**Calculated outward shift of the neighbours and maximum shift of a host atom of point defects in crystals that contain germanium**

The table collects the calculated outward shift of the neighbours and maximum shift of a host atom of 15 point defects in crystals that contain germanium, obtained with Tersoff as implemented in LAMMPS 22 Jul 2025.

| crystal | crystal structure | defect | mean outward shift of neighbours (Å) | max. shift of a host atom (Å) |
|---|---|---|---|---|
| Si5Ge | P3m1 | Ge-on-Si antisite (site 4 of 10), cell of 48 atoms | 0.031 | 0.037 |
| Si2Ge | Cm | Ge vacancy (site 1 of 4), cell of 35 atoms | 0.173 | 0.223 |
| SiGe3 | P-4m2 | Ge vacancy (next to 2 Ge and 2 Si), cell of 31 atoms | 0.148 | 0.195 |
| Si5Ge3 | Amm2 | Ge vacancy (site 1 of 2), cell of 31 atoms | 0.158 | 0.182 |
| Si4Ge | R3m | Ge vacancy (site 1 of 2), cell of 29 atoms | -0.145 | 0.625 |
| Si5Ge7 | P3m1 | Si vacancy (site 4 of 5), cell of 47 atoms | 0.128 | 0.156 |
| SiGe2 | C2/m | Si vacancy (next to 4 Ge), cell of 23 atoms | 0.101 | 0.117 |
| SiGe7 | R3m | Ge vacancy (site 2 of 3), +1.6% biaxial strain in the (111) plane, cell of 31 atoms | 0.188 | 0.274 |
| SiGe | Cm | Si-on-Ge antisite (site 1 of 6), cell of 36 atoms | -0.044 | 0.050 |
| Si9Ge | I-4 | Ge vacancy, cell of 39 atoms | 0.213 | 0.213 |
| Si3Ge | R-3 | Si vacancy, cell of 31 atoms | -0.383 | 1.122 |
| SiGe4 | Imma | Si-on-Ge antisite (site 4 of 4), cell of 30 atoms | -0.035 | 0.035 |
| Si3Ge5 | Pmm2 | Ge vacancy (site 2 of 4), +0.75% biaxial strain in the (100) plane, cell of 31 atoms | -0.137 | 0.557 |
| Si3Ge2 | Cm | Ge vacancy (next to 4 Si), cell of 29 atoms | 0.213 | 0.248 |
| Si5Ge2 | Cm | Ge-on-Si antisite (site 9 of 10), cell of 28 atoms | 0.034 | 0.037 |

The maximum shift of a host atom is largest for the Si vacancy in Si3Ge (1.122 Å) and smallest for the Si-on-Ge antisite in SiGe4 (0.035 Å). No clear relation between outward shift of the neighbours and maximum shift of a host atom is apparent in this table.